Point defects in crystals that contain oxygen: maximum gap near the Fermi level and change in volume per atom

The following values of maximum gap near the Fermi level and change in volume per atom were calculated for 7 point defects in crystals that contain oxygen with PBEsol, using the unnamed plane-wave code.

```
crystal  crystal structure                      defect  max. gap near the Fermi level (eV)  change in volume (%)
ScVO4             I4_1/amd  Ti-doped, cell of 48 atoms                                2.63                   0.8
Ta2O5                 Pmmn                    12.5% Sb                                2.22                  -0.1
KNbO3                  R3m  Ta-doped, cell of 45 atoms                                2.15                  -0.2
MgTi2O5               Cmcm  Se-doped, cell of 48 atoms                                1.74                   2.9
MgZnO2              P4/mmm  In-doped, cell of 32 atoms                                1.21                   4.0
In2CdO4             spinel  Zn-doped, cell of 56 atoms                                0.75                  -0.9
AlCuO2            P6_3/mmc  Fe-doped, cell of 32 atoms                                0.24                   0.1
```

Within this set, the maximum gap near the Fermi level does not follow the change in volume per atom in any clear way. The change in volume per atom ranges from -0.9 % for Zn-doped In2CdO4 to 4.0 % for In-doped MgZnO2.